**Band gap and electron affinity computed for films that contain gallium**

For 9 films that contain gallium, band gap and electron affinity were computed at the r2SCAN+D3(BJ) level with the unnamed plane-wave code, as listed below. The crystal structures had been relaxed with r2SCAN before these calculations.

| crystal | crystal structure | film | band gap (eV) | electron affinity (eV) |
|---|---|---|---|---|
| AlGaIn2Sb4(010) | Cm | 9.1 Å | 1.00 | 3.86 |
| Sr2GaSbO6(100) | I4/m | 5.5 Å | 2.51 | 2.93 |
| ScGa3C3(11-20) | P-6m2 | 8.6 Å | 0.55 | 3.45 |
| AlGa3P2N2(010) | Cm | 5.3 Å | 1.23 | 4.32 |
| Ga3InSb2As2(11-20) | P3m1 | 10.7 Å | 0.89 | 4.01 |
| GaIn5N6(10-10) | P31m | 10.4 Å | 0.63 | 4.71 |
| Al2Ga2GeO8(001) | C2/m | 22.9 Å | 2.19 | 4.80 |
| LuGaO3(11-20) | R3c | 10.8 Å | 3.37 | 3.49 |
| Ga2O3(001) | C2/m | 5.6 Å | 2.05 | 5.01 |

Of all entries, Ga2O3(001) reaches the largest electron affinity (5.01 eV), while Sr2GaSbO6(100) has the smallest (2.93 eV). The electron affinity and the band gap do not follow each other in any clear way here.